# Exercise: comparing work function and density of states near the Fermi level across films with (10-10) faces

Here we look at 18 films with (10-10) faces. Their work function and density of states near the Fermi level were calculated with r2SCAN, using VASP 6.6.1, and are collected in the table. The crystal structures used here had been relaxed beforehand with PBE.

\begin{tabular}{lrrrr}
\hline
crystal & crystal structure & film & work function (eV) & DOS within 0.2 eV of the Fermi level (states/eV per atom) \\
\hline
NiRu(10-10) & R-3m & 3.8 Å & 4.70 & 2.0 \\
Ni2Pd(10-10) & CdI2 type & 6.9 Å & 4.70 & 1.1 \\
Hf(10-10) & hcp & 16.6 Å & 3.90 & 1.0 \\
NbReSi(10-10) & P-62m & 5.9 Å & 4.48 & 0.9 \\
CuPt(10-10) & R-3m & 3.9 Å & 5.34 & 0.8 \\
Cu5W(10-10) & P6\_322 & 11.7 Å & 4.23 & 0.8 \\
YAlNi(10-10) & P-62m & 12.1 Å & 3.01 & 0.8 \\
NiS(10-10) & NiAs type & 11.9 Å & 5.51 & 0.7 \\
NiSb(10-10) & NiAs type & 10.3 Å & 4.61 & 0.7 \\
HfTiC2(10-10) & R-3m & 5.5 Å & 4.01 & 0.6 \\
NiAuSn2(10-10) & P-3m1 & 10.9 Å & 4.48 & 0.6 \\
TaN(10-10) & NiAs type & 5.1 Å & 4.48 & 0.5 \\
PtSb(10-10) & – & 11 Å, Sb at the surface & 4.63 & 0.4 \\
ZrHf2CN2(10-10) & P-3m1 & 5.6 Å & 3.92 & 0.4 \\
TiVC2(10-10) & R-3m & 3.5 Å & 3.79 & 0.4 \\
Ta2NbN3(10-10) & P-62c & 13.6 Å & 4.53 & 0.3 \\
Pt2Ge(10-10) & P-62m & 17.8 Å & 5.11 & 0.3 \\
AlIn2P3(10-10) & P-3m1 & 13.2 Å & 4.70 & 0.2 \\
\hline
\end{tabular}

The highest density of states near the Fermi level in the table is that of NiRu(10-10), at 2.0 states/eV per atom. At the other end stands AlIn2P3(10-10), with 0.2 states/eV per atom. The work function does not follow the density of states near the Fermi level in any clear way for these crystals. Averaged over the 6 crystals that contain nickel, the density of states near the Fermi level is 1.0 states/eV per atom, against 0.6 states/eV per atom for the remaining crystals.